# Crystals of three elements: effective hole mass and density

Using VASP 6.6.1 at the MS1 level, we obtain the effective hole mass and density for 10 crystals of three elements. The table below summarizes them.

| crystal | hole mass (mₑ) | density (g/cm³) |
|---|---|---|
| SrAg2Se2 (P-3m1) | 0.3 | 6.145 |
| Al2TeS2 (I4_1md) | 1.9 | 3.105 |
| SrAg2Te2 (P-3m1) | 0.2 | 6.374 |
| TiCdN2 (I-42d) | 1.0 | 5.560 |
| LaAlSe3 (R-3c) | 0.4 | 5.563 |
| MgCdS2 (P3m1) | 0.6 | 3.434 |
| MgGa2Te4 (I-4) | 0.3 | 4.838 |
| YBiO3 (P3m1) | 0.6 | 7.823 |
| Ba3Ga2O6 (I4/mmm) | 1.2 | 6.246 |
| Sr3SiO (Imma) | 0.2 | 3.911 |

YBiO3 shows the highest density in the table (7.823 g/cm³), while Al2TeS2 shows the lowest (3.105 g/cm³). The data reveal no systematic link between the effective hole mass and the density.